## Results for crystals of space group Cm: mean nearest-neighbour distance and formation energy

For 11 crystals of space group Cm we calculated mean nearest-neighbour distance and formation energy with r2SCAN, using VASP, and collected the results in the table.

| crystal | mean nearest-neighbour distance (Å) | formation energy (eV/atom) |
|---|---|---|
| Al3Ga2InTe6 | 2.875 | -0.27 |
| Cd2Hg3Te4Se | 2.777 | -0.36 |
| AlGa3In2Sb5As | 2.629 | -0.24 |
| Ag4TeSeS4 | 2.617 | -0.05 |
| Ga5InSb5As | 2.609 | -0.24 |
| Cd5SnSeS5 | 2.563 | -0.68 |
| Ta4AsP3 | 2.537 | -0.91 |
| Si5Ge6Pb | 2.417 | 0.10 |
| TiTa3Nb2C3 | 2.168 | -0.70 |
| HfSi2Ge2C | 2.102 | 0.15 |
| Ga4P3F3 | 2.085 | -1.37 |

HfSi2Ge2C tops the table in formation energy with 0.15 eV/atom, while Ga4P3F3 comes last with -1.37 eV/atom. The mean nearest-neighbour distances do not follow the formation energies in any recognisable pattern.